We calculated the density and mean nearest-neighbour distance of 10 crystals that contain scandium. The calculations used MACE-MPA-0 and were run in MACE. The mean atomic mass column is not computed. It is fixed by the chemical formula.

| crystal | density (g/cm³) | mean atomic mass (u) | mean nearest-neighbour distance (Å) |
|---|---|---|---|
| ScZrHg6 (P-6m2) | 12.60 | 167.47 | 3.044 |
| Sc2GeTe2Se2 (Pmm2) | 5.10 | 82.24 | 2.770 |
| Cs2ScTa2O8 (P4/mmm) | 5.88 | 61.59 | 2.286 |
| Sc2WN2O2 (P-6m2) | 6.35 | 47.68 | 2.108 |
| Sc3BiS2O4 (Amm2) | 5.20 | 47.20 | 2.283 |
| ScGa2InN4 (P-42m) | 5.48 | 44.41 | 2.030 |
| ScGaN2 (Fd-3m) | 5.59 | 35.67 | 2.181 |
| NaScZr2O6 (I-42m) | 4.41 | 34.64 | 2.171 |
| Sc3GaCu2O8 (R-3m) | 4.61 | 32.83 | 2.044 |
| Sc2O3 (P4_2/mcm) | 3.40 | 27.58 | 2.105 |

The mean nearest-neighbour distance ranges from 2.030 Å for ScGa2InN4 to 3.044 Å for ScZrHg6. In general, a larger mean nearest-neighbour distance goes with a higher mean atomic mass. Compare ScGaN2 with Sc2WN2O2. The mean nearest-neighbour distance is 2.181 Å for ScGaN2 and 2.108 Å for Sc2WN2O2. The mean atomic mass is 35.67 u for ScGaN2 and 47.68 u for Sc2WN2O2, so it is lower for the crystal with the larger mean nearest-neighbour distance.